We calculate the band gap and formation energy of 14 crystals that contain magnesium with PBEsol, running Quantum ESPRESSO 7.5, and collect the results in this table. The mean atomic mass column needs only the formula of each crystal, not a calculation. As a rule, PBEsol underestimates band gaps compared with measurements.

| crystal | structure | band gap (eV) | mean atomic mass (u) | formation energy (eV/atom) |
|---|---|---|---|---|
| MgPb3S4 | Pm-3m | 0.00 | 96.77 | -0.69 |
| Mg2Pb | CdI2 type | 0.00 | 85.27 | -0.04 |
| MgCo3Ni3Sn6 | Cmm2 | 0.00 | 83.80 | -0.17 |
| Mg2GeSnSe6 | R3 | 0.00 | 71.38 | -0.58 |
| MgGePb2N4 | Ama2 | 0.00 | 70.92 | 0.14 |
| Mg3Hg2O5 | Immm | 0.00 | 55.41 | -1.70 |
| Mg2Sn3O5 | I-4m2 | 0.00 | 48.47 | -1.62 |
| Mg2Zn2CdO5 | Cm | 1.08 | 37.18 | -1.84 |
| Mg3Zn2S5 | Immm | 1.26 | 36.40 | -1.11 |
| MgNb2O6 | P2_12_12 | 2.89 | 34.01 | -2.78 |
| Mg2SnO4 | spinel | 2.02 | 33.05 | -2.32 |
| MgGeO2 | P3m1 | 0.74 | 32.23 | -1.65 |
| Mg2ZnO3 | C2/m | 2.74 | 27.00 | -2.32 |
| MgAl2C2 | P-3m1 | 1.66 | 20.46 | -0.09 |

The data show a tendency for the band gap to fall as the formation energy rises, so crystals with a higher formation energy mostly show a smaller band gap. MgAl2C2 breaks the pattern relative to Mg3Hg2O5. Its formation energy is higher (-0.09 eV/atom against -1.70 eV/atom), while its band gap is larger (1.66 eV against 0.00 eV). Averaged over the 7 crystals that contain oxygen, the formation energy comes to -2.03 eV/atom. The other crystals give a mean of -0.36 eV/atom. MgGePb2N4 has the highest formation energy in the table, at 0.14 eV/atom, and MgNb2O6 has the lowest, at -2.78 eV/atom.